## Mean nearest-neighbour distance, energy above the bulk and band gap calculated for sheets that contain indium

Calculated values of the mean nearest-neighbour distance, energy above the bulk and band gap are reported for 8 sheets that contain indium. The unnamed code was used throughout, with r2SCAN+D3(BJ) as the method.

\begin{tabular}{lrrrr}
\hline
crystal & form & mean nearest-neighbour distance (Å) & energy above the bulk (J/m²) & band gap (eV) \\
\hline
Ga4In2SeS5 & single layer & 2.3898 & 0.26 & 2.33 \\
GaInSe2 & 3 layers & 2.5125 & 0.37 & 1.46 \\
InSbTe2Se & 2 layers & 2.9222 & 0.36 & 0.23 \\
In2Bi2Sb2Te9 & 2 layers & 2.9750 & 0.32 & 0.39 \\
GaIn3Se3S & single layer & 2.5219 & 0.26 & 2.08 \\
InS & 3 layers & 2.5226 & 0.28 & 1.54 \\
InSbSe3 & single layer & 2.7581 & 0.32 & 1.01 \\
In2SeS & 4 layers & 2.5827 & 0.27 & 1.30 \\
\hline
\end{tabular}

Averaged over the 4 crystals that contain sulfur, the energy above the bulk is 0.27 J/m². For the rest of the table, the average is 0.34 J/m². Crystals with a higher energy above the bulk tend to have a smaller band gap. Contrary to this tendency, GaInSe2 has a higher energy above the bulk than In2Bi2Sb2Te9 (0.37 J/m² against 0.32 J/m²), while its band gap is larger (1.46 eV against 0.39 eV).